### Table of density of states near the Fermi level and volume per atom for crystals of two elements

We calculated the density of states near the Fermi level and volume per atom of 10 crystals of two elements with PBE, using CP2K, and collected the results in this table. Unlike the other columns, the mean atomic mass is simply worked out from each formula.

| crystal | structure | DOS within 0.2 eV of the Fermi level (states/eV per atom) | volume per atom (Å³) | mean atomic mass (u) |
|---|---|---|---|---|
| In3Ag7 | C2 | 0.3 | 19.378 | 110 |
| TiGa3 | I4/mmm | 0.4 | 16.054 | 64 |
| BAs | rock salt | 0.4 | 12.377 | 43 |
| Ag2Pb | antifluorite | 0.4 | 25.854 | 141 |
| SrGe2 | P6/mmm | 0.4 | 27.189 | 78 |
| CdTe | rock salt | 0.4 | 29.164 | 120 |
| FeNi2 | Cmmm | 0.8 | 11.351 | 58 |
| Cu3Pd7 | C2 | 1.3 | 14.624 | 94 |
| ScNb3 | P2/m | 1.4 | 19.175 | 81 |
| TiNb | CsCl type | 2.1 | 17.504 | 70 |

In most cases, the crystals with a higher mean atomic mass also show a larger volume per atom. In3Ag7 and SrGe2 go against the trend. With 110 u against 78 u, In3Ag7 has the higher mean atomic mass, yet its volume per atom of 19.378 Å³ is smaller than the 27.189 Å³ of SrGe2. Cu3Pd7 breaks the pattern too when set against TiNb. Its mean atomic mass is higher (94 u compared with 70 u), but the volume per atom of Cu3Pd7 (14.624 Å³) is smaller than that of TiNb (17.504 Å³).